## The Fermi velocity and density of states near the Fermi level of crystals of two elements

This section records the Fermi velocity and density of states near the Fermi level calculated for 14 crystals of two elements. All values came from HSE06+D3(BJ) calculations carried out in VASP 6.6.1. These calculations were based on structures that had earlier been relaxed with r2SCAN+D3(BJ).

| crystal | mean Fermi velocity (×10⁵ m/s) | DOS within 0.2 eV of the Fermi level (states/eV per atom) |
|---|---|---|
| TiTe2 (CdI2 type) | 4.68 | 0.3 |
| HgF (rock salt) | 7.26 | 0.3 |
| HgF (zinc blende) | 7.81 | 0.3 |
| GaSe (rock salt) | 10.74 | 0.4 |
| TaS2 (R-3m) | 6.77 | 0.4 |
| AsS (NiAs type) | 10.84 | 0.4 |
| AsS (rock salt) | 13.20 | 0.5 |
| GaSe (P6_3/mmc) | 8.61 | 0.3 |
| GaTe (NiAs type) | 11.47 | 0.2 |
| TaSe2 (R-3m) | 6.27 | 0.4 |
| AsS (zinc blende) | 8.36 | 0.5 |
| HgF (wurtzite) | 9.59 | 0.2 |
| TaS2 (CdI2 type) | 6.74 | 0.4 |
| GaTe (zinc blende) | 5.12 | 0.7 |

The values did not reveal any clear connection between the density of states near the Fermi level and the Fermi velocity. The highest Fermi velocity in the table was that of AsS (rock salt) (13.20 ×10⁵ m/s), and the lowest was that of TiTe2 (4.68 ×10⁵ m/s). Splitting the table gave a mean Fermi velocity of 10.80 ×10⁵ m/s for the 3 crystals that contain arsenic and of 7.73 ×10⁵ m/s for the others.